For 7 point defects in crystals that contain copper, the density of states near the Fermi level and distance to the site's neighbours were calculated with PBEsol in VASP. The results are given in the following table.

| crystal | crystal structure | defect | DOS within 0.4 eV of the Fermi level (states/eV per atom) | mean distance to neighbours (Å) |
|---|---|---|---|---|
| Li4CuAgBi2 | R3m | 25% Sn | 0.128 | 2.9659 |
| CuSnO2 | P4/nmm | 25% Li | 0.314 | 2.0133 |
| Al5CuAg4 | P-6m2 | 25% Cd | 0.295 | 3.0161 |
| MgAl2Cu | Cmcm | 12.5% Li | 0.277 | 2.6430 |
| AlCu | P-1 | 20% Ag | 0.215 | 2.6561 |
| CoCu2 | fluorite | 12.5% Ru | 1.270 | 2.4399 |
| NiCu | R-3m | 6.25% Au | 1.186 | 2.5499 |

A tendency is apparent: where the density of states near the Fermi level is higher, the distance to the site's neighbours is usually smaller. The tendency is not followed by Al5CuAg4 with 25% Cd and AlCu with 20% Ag. Here Al5CuAg4 with 25% Cd has the higher density of states near the Fermi level, 0.295 states/eV per atom compared with 0.215 states/eV per atom, while its distance to the site's neighbours of 3.0161 Å is larger than the value of 2.6561 Å for AlCu with 20% Ag. The highest density of states near the Fermi level in the table belongs to CoCu2 with 12.5% Ru (1.270 states/eV per atom). The lowest belongs to Li4CuAgBi2 with 25% Sn (0.128 states/eV per atom).